For this exercise we take 17 crystals that contain samarium and tabulate their volume per atom and density, values that were calculated with PBE using VASP 6.6.1. The mean atomic mass in the table is not a result of the calculations but follows directly from the formula.

```
crystal	volume per atom (Å³)	mean atomic mass (u)	density (g/cm³)
Sm3Ta (Fm-3m)	27.75	158.0	9.5
Sm3Ta (Im-3m)	29.74	158.0	8.8
CsSm3 (P6_3/mmc)	38.95	146.0	6.2
CsSm3 (Fm-3m)	39.56	146.0	6.1
CsSm3 (Pc)	38.42	146.0	6.3
SmTa3Cl2 (R-3m)	24.45	127.4	8.6
SmTa3Cl2 (I4/mmm)	19.88	127.4	10.6
SmNb (P-3m1)	25.63	121.6	7.9
SmNb (P6/mmm)	30.97	121.6	6.5
SmNb (P4/nmm)	25.63	121.6	7.9
SmAuSe3 (cubic perovskite)	25.98	116.8	7.5
SmInO (P6_3mc)	23.20	93.7	6.7
SmF (Cmmm)	21.26	84.7	6.6
LiSm (rock salt)	29.69	78.7	4.4
SmBiH3 (P4/mmm)	16.23	72.5	7.4
SmBiH3 (cubic perovskite)	15.89	72.5	7.6
SmO2 (CdI2 type)	16.16	60.8	6.2
```

The volume per atom is largest for CsSm3 (Fm-3m), at 39.56 Å³, and smallest for SmBiH3 (cubic perovskite), at 15.89 Å³. The mean atomic mass and the volume per atom tend to rise together: where the mean atomic mass is higher, the volume per atom is usually larger too. SmTa3Cl2 (I4/mmm) and LiSm go against this tendency. SmTa3Cl2 (I4/mmm) has the higher mean atomic mass (127.4 u against 78.7 u), yet its volume per atom is smaller: 19.88 Å³ against 29.69 Å³. Taking the 3 crystals that contain caesium as one group, we find a mean volume per atom of 38.98 Å³, and for all other crystals 23.75 Å³.